**Films that contain selenium: ionisation energy and minimum direct gap**

For 12 films that contain selenium, the ionisation energy and minimum direct gap below were computed with PBEsol+D3(BJ) using GPAW. Each structure was first relaxed with PBE.

| crystal | crystal structure | film | ionisation energy (eV) | minimum direct gap (eV) |
|---|---|---|---|---|
| ZnBeSe2(110) | I-42d | 7.8 Å | 5.938 | 2.66 |
| MgZnSeS(11-20) | P3m1 | 6.1 Å | 6.117 | 2.63 |
| GaAgSe2(110) | I-42d | 4.3 Å | 6.043 | 2.34 |
| Zn2SeS(11-20) | P3m1 | 7.9 Å | 6.039 | 2.22 |
| BiSeCl(010) | Pnma | 8.3 Å | 5.604 | 2.02 |
| BaSeS(010) | Cc | 9.8 Å | 4.386 | 1.24 |
| BiSbSe3(100) | Pnma | 11.6 Å | 5.210 | 1.03 |
| Cd3Te2Se(10-10) | – | 12 Å, Se at the surface | 5.567 | 1.02 |
| Cd2HgTe2Se(010) | Imm2 | 9.2 Å | 5.295 | 0.93 |
| InAuTeSe(11-20) | R3m | 9.1 Å | 5.252 | 0.78 |
| Te5Se(100) | P2 | 17.4 Å | 4.931 | 0.54 |
| SnSe2(001) | Fd-3m | 8.3 Å | 5.479 | 0.30 |

Crystals with a larger minimum direct gap mostly have a higher ionisation energy as well. Compare BaSeS(010) and SnSe2(001): the minimum direct gap is 1.24 eV against 0.30 eV, so larger for BaSeS(010), but the ionisation energy of BaSeS(010), 4.386 eV, is lower than the 5.479 eV of SnSe2(001).